This table lists the density of states near the Fermi level and work function of 7 sheets that contain molybdenum, which I calculated with r2SCAN in GPAW 26.7.0. All structures come from an earlier relaxation with PBE, and I used them as they were.

| crystal | DOS within 0.2 eV of the Fermi level (states/eV per atom) | work function (eV) |
|---|---|---|
| MoS2 | 0.4 | 5.3 |
| WMoTe4 | 0.1 | 4.6 |
| NbMoS4 | 0.4 | 6.2 |
| TaMoSe4 | 0.5 | 5.6 |
| HfMoSe4 | 0.5 | 5.9 |
| MoSnSe4 | 0.3 | 5.5 |
| WMo3Te8 | 0.2 | 4.7 |

As a rule, the work function is larger where the density of states near the Fermi level is higher, though not in every case. This does not hold for TaMoSe4 and NbMoS4: TaMoSe4 has the higher density of states near the Fermi level of the two, 0.5 states/eV per atom against 0.4 states/eV per atom, and still the smaller work function, 5.6 eV against 6.2 eV. The work function ranges from 4.6 eV for WMoTe4 up to 6.2 eV for NbMoS4.